**Density and mean nearest-neighbour distance of crystals that contain nickel**

Below are 10 crystals that contain nickel. The density and mean nearest-neighbour distance in the table come from PET-OMat-S calculations run in UPET. The mean atomic mass is not a calculated result. It follows directly from the chemical formula.

| crystal | structure | mean atomic mass (u) | density (g/cm³) | mean nearest-neighbour distance (Å) |
|---|---|---|---|---|
| FeNiPdPt | Pmmm | 104.0 | 12.71 | 2.654 |
| In2NiAu4Sn | Pmm2 | 149.4 | 12.24 | 2.757 |
| Ni3Pd | Pmmn | 70.6 | 9.75 | 2.505 |
| NiPd2PtSi2Ge2 | Pm | 83.5 | 9.12 | 2.436 |
| VNi4Mo | Pmmn | 63.6 | 8.92 | 2.527 |
| TiAl4Ni15 | P4/mmm | 51.8 | 7.61 | 2.511 |
| NiC | Cmcm | 35.4 | 7.11 | 1.696 |
| NiSe2 | Pnnm | 72.2 | 6.63 | 2.445 |
| Co2NiSi6 | Immm | 38.3 | 4.95 | 2.315 |
| Sc2Ni2N3Cl3 | P-6m2 | 35.6 | 3.85 | 2.168 |

- There is a tendency for the density to be higher where the mean atomic mass is higher.
- An exception to this is NiSe2 compared with VNi4Mo. Its mean atomic mass is higher (72.2 u against 63.6 u), and still its density (6.63 g/cm³) is lower than that of VNi4Mo (8.92 g/cm³).
- Comparing NiSe2 with VNi4Mo, the mean atomic mass favours NiSe2, yet VNi4Mo is denser. The atoms of NiSe2 occupy 18.08 Å³ each, against 11.84 Å³ in VNi4Mo, and since density is mass per atom over volume per atom, this accounts for the result.
- Sc2Ni2N3Cl3 sits at the low end with a density of 3.85 g/cm³, and FeNiPdPt at the high end with 12.71 g/cm³.